This table holds maximum gap near the Fermi level, outward shift of the neighbours and defect formation energy of 10 point defects in crystals that contain silicon, all worked out by calculation in VASP 6.6.1 with PBEsol.

| crystal | crystal structure | defect | max. gap near the Fermi level (eV) | mean outward shift of neighbours (Å) | defect formation energy (eV) |
|---|---|---|---|---|---|
| MgZnSiO4 | I2_12_12_1 | Zn vacancy, cell of 27 atoms | 3.6 | 0.2 | 6.59 |
| SrSiN2 | P2_1/c | Sr vacancy, cell of 31 atoms | 3.0 | 0.1 | 5.74 |
| SiGeN2O | Cm | O vacancy (next to 2 Si), cell of 29 atoms | 3.5 | −0.2 | 5.71 |
| SiGe2SnO8 | Immm | O vacancy (next to 1 Ge, 1 Si and 1 Sn), cell of 35 atoms | 1.8 | −0.1 | 4.51 |
| SiC | I-4m2 | C-on-Si antisite, +1% biaxial strain in the (001) plane, cell of 32 atoms | 1.1 | −0.2 | 4.23 |
| SiGeO4 | Cmmm | Ge-on-Si antisite, cell of 48 atoms | 3.0 | 0.1 | 3.13 |
| Si4SnC5 | R3m | Sn-on-Si antisite (site 1 of 4), cell of 40 atoms | 0.7 | 0.2 | 2.45 |
| VCoSi | half-Heusler | Co-on-V antisite, cell of 24 atoms | 0.2 | 0.0 | 2.34 |
| OsSi | P2_13 | Os vacancy, cell of 31 atoms | 0.3 | −0.2 | −0.12 |
| Si2GeSnC4 | Pm | Ge-on-Sn antisite, cell of 32 atoms | 1.0 | −0.1 | −1.44 |

A larger maximum gap near the Fermi level tends to go with a higher defect formation energy, though not in every case. The Ge-on-Sn antisite in Si2GeSnC4 and the Co-on-V antisite in VCoSi are an exception. The maximum gap near the Fermi level of the Ge-on-Sn antisite in Si2GeSnC4, 1.0 eV, exceeds that of the Co-on-V antisite in VCoSi, 0.2 eV, yet the defect formation energy of the Ge-on-Sn antisite in Si2GeSnC4 is lower: −1.44 eV against 2.34 eV. The 4 crystals that contain oxygen have a mean maximum gap near the Fermi level of 3.0 eV. The others average 1.1 eV. The Zn vacancy in MgZnSiO4 has the largest maximum gap near the Fermi level in the table, at 3.6 eV, and the Co-on-V antisite in VCoSi the smallest, at 0.2 eV. Defect energies here are for neutral defects, with atoms exchanged with the pure elements.